Calculations with LDA in GPAW gave the band gaps of 11 crystals that contain oxygen, which are collected in this table. The crystal structures had been relaxed with r2SCAN before these calculations. Unlike the other columns, the mean atomic mass followed directly from the chemical formula.

```
crystal	band gap (eV)	mean atomic mass (u)
ZnCdO2 (Pmc2_1)	0.0	52.4
LaLuAl2O6 (P4/mmm)	3.1	46.4
K2MoO4 (C2/m)	4.2	34.0
Ta2O5 (Cm)	3.0	63.1
BSbO4 (I-4)	2.7	32.8
ZrHf2NbO8 (P-42m)	0.0	55.8
WO3 (P4/ncc)	1.1	58.0
SiO2 (P4_12_12)	5.9	20.0
Si2GeSnO8 (P-1)	2.5	31.3
Au6SbAsO8 (P23)	0.0	94.2
Sc2O3 (C2/m)	3.7	27.6
```

Where the mean atomic mass was higher, the band gap was usually smaller. One counterexample was LaLuAl2O6, whose mean atomic mass of 46.4 u was higher than that of Si2GeSnO8, at 31.3 u. Its band gap, 3.1 eV, was nevertheless larger than the 2.5 eV found for Si2GeSnO8.